Crystals that contain antimony, mean nearest-neighbour distance, formation energy and density

Data: mean nearest-neighbour distance, formation energy and density of 6 crystals that contain antimony, each value calculated in SIESTA with BLYP+D3.

| crystal | structure | mean nearest-neighbour distance (Å) | formation energy (eV/atom) | density (g/cm³) |
|---|---|---|---|---|
| Al2GaSb2As | I-4m2 | 2.6239 | -0.45 | 4.3 |
| NaLaMg4Sb4 | P2/m | 2.9099 | -0.80 | 4.3 |
| Al3Sb2As | P3m1 | 2.6132 | -0.50 | 3.9 |
| Al2InSb3 | P3m1 | 2.7357 | -0.35 | 4.5 |
| GaInSb2 | P3m1 | 2.7674 | -0.22 | 5.2 |
| MgGeSb2 | Pna2_1 | 2.7217 | -0.19 | 4.4 |

The formation energy ranges from -0.80 eV/atom for NaLaMg4Sb4 to -0.19 eV/atom for MgGeSb2. In most cases, a crystal whose formation energy is higher also has a higher density. An exception: Al3Sb2As, with a higher formation energy than NaLaMg4Sb4 (-0.50 eV/atom against -0.80 eV/atom), has a density of 3.9 g/cm³, which is lower than the 4.3 g/cm³ of NaLaMg4Sb4.